Here we look at 10 crystals of space group Ima2. Their density, mean nearest-neighbour distance and formation energy were calculated with PBEsol in VASP 6.6.1 and are given in the table.

```
crystal	density (g/cm³)	mean nearest-neighbour distance (Å)	formation energy (eV/atom)
GaInSb2	5.6	2.6970	-0.0779
GaAlSb2	4.9	2.6546	-0.1110
In2AsP	5.2	2.5719	-0.1922
Ga2TeSe	5.9	2.6772	-0.2942
Ga2TeS	5.3	2.5849	-0.3165
CdHgSeS	6.6	2.5671	-0.3797
TiSnN2	5.5	1.9960	-0.7656
ZrSnN2	5.8	2.0925	-0.7945
HfSnN2	8.1	2.0781	-0.8568
ZrSiO4	2.0	1.7276	-3.0023
```

The highest formation energy belongs to GaInSb2 (−0.0779 eV/atom). The lowest formation energy belongs to ZrSiO4 (−3.0023 eV/atom). As a rule of thumb for this table, the mean nearest-neighbour distance is larger in crystals whose formation energy is higher.

Not every pair fits. GaAlSb2 has a formation energy of −0.1110 eV/atom and Ga2TeSe one of −0.2942 eV/atom, so the formation energy of GaAlSb2 is higher, but the mean nearest-neighbour distance of GaAlSb2 is smaller: 2.6546 Å, compared with 2.6772 Å for Ga2TeSe. The series TiSnN2 −0.7656 eV/atom, ZrSnN2 −0.7945 eV/atom, HfSnN2 −0.8568 eV/atom swaps one element for the next one down its group, and each step lowers the formation energy.